## Density, band gap and mean nearest-neighbour distance across crystals that contain oxygen

This page collects 17 crystals that contain oxygen together with their density, band gap and mean nearest-neighbour distance, which we calculated with SCAN using VASP. Note on the columns: the mean atomic mass follows from the formula alone and does not depend on the calculations.

```
crystal	structure	density (g/cm³)	band gap (eV)	mean nearest-neighbour distance (Å)	mean atomic mass (u)
B2O3	P3_121	2.57	7.31	1.3653	13.92
ScBO3	R-3c	3.44	4.85	1.5269	20.75
MgAl2O4	spinel	3.60	6.21	1.9163	20.32
ScAlO3	R3m	3.85	4.55	1.9078	23.99
SiO2	rutile	4.28	6.48	1.7595	20.03
MgCr2O4	spinel	4.40	2.26	1.9763	27.47
GeO2	I4_1/amd	5.59	3.08	1.8759	34.88
ZnO	wurtzite	5.73	1.16	1.9685	40.69
Ba3ZrTi2O9	P4mm	6.10	2.19	2.1584	49.53
BaSrHfTiO6	F-43m	6.92	2.93	2.1570	54.73
Sb2SeO2	I4/mmm	7.01	0.25	2.4330	70.90
BaZr2PbO6	Amm2	7.02	3.96	2.1671	62.30
MgHfZnSnO6	R3	7.15	3.80	2.0053	48.29
Li2Mg2Pb2O5	P-3m1	7.16	0.34	2.1985	50.63
KHf2BiO6	Pmm2	8.40	3.73	2.1266	70.11
PbO2	rutile	9.27	0.00	2.1784	79.73
HfO2	P4_2/nmc	10.72	5.28	2.0358	70.16
```

As a rule of thumb for this table, a higher mean atomic mass goes along with a larger mean nearest-neighbour distance, though not in every case. The tendency does not hold for HfO2 and Li2Mg2Pb2O5. Although the mean atomic mass of HfO2 is higher (70.16 u against 50.63 u), its mean nearest-neighbour distance is smaller than that of Li2Mg2Pb2O5 (2.0358 Å against 2.1985 Å). GeO2 and MgAl2O4 also go against the tendency. The mean atomic mass of GeO2 is higher at 34.88 u, compared with 20.32 u for MgAl2O4, but its mean nearest-neighbour distance is smaller, 1.8759 Å against 1.9163 Å.